The table gives gap between filled and empty levels and maximum shift of a host atom for 11 point defects in crystals that contain lanthanum, calculated with PBEsol in the unnamed code.

| crystal | crystal structure | defect | gap between filled and empty levels (eV) | max. shift of a host atom (Å) |
|---|---|---|---|---|
| La2LuScO6 | Pm | O vacancy (site 1 of 6), cell of 29 atoms | 0.84 | 0.097 |
| LaY3O6 | P3m1 | La-on-Y antisite (site 3 of 3), cell of 30 atoms | 4.04 | 0.103 |
| LaTaO4 | C2/c | O vacancy (4-fold site), cell of 23 atoms | 1.14 | 0.120 |
| Ba2LaSbO6 | R-3 | Sb-on-La antisite, cell of 40 atoms | 2.40 | 0.134 |
| LaBi2ClO4 | P4/mmm | Cl interstitial, cell of 33 atoms | 0.00 | 0.146 |
| LaYNb2O8 | C2 | O vacancy (site 3 of 4), cell of 23 atoms | 0.73 | 0.304 |
| KLaZnH6 | P3m1 | La vacancy, cell of 53 atoms | 0.00 | 0.320 |
| LaGaSe2O | Pca2_1 | Li interstitial, cell of 41 atoms | 0.00 | 0.414 |
| LaYTa2O8 | C2 | La interstitial, cell of 25 atoms | 0.00 | 0.421 |
| Ba2LaTaO6 | R-3 | Li interstitial, cell of 31 atoms | 0.00 | 0.552 |
| LaFeBi2O6 | R3 | O vacancy (4-fold site), cell of 29 atoms | 0.00 | 0.763 |

The O vacancy in LaFeBi2O6 has the largest maximum shift of a host atom in the table, at 0.763 Å, and the O vacancy in La2LuScO6 the smallest, at 0.097 Å. Broadly, as the maximum shift of a host atom rises here, the gap between filled and empty levels falls. One exception: the Sb-on-La antisite in Ba2LaSbO6 has a larger maximum shift of a host atom than the O vacancy in La2LuScO6, 0.134 Å against 0.097 Å, but a larger gap between filled and empty levels, 2.40 eV against 0.84 eV.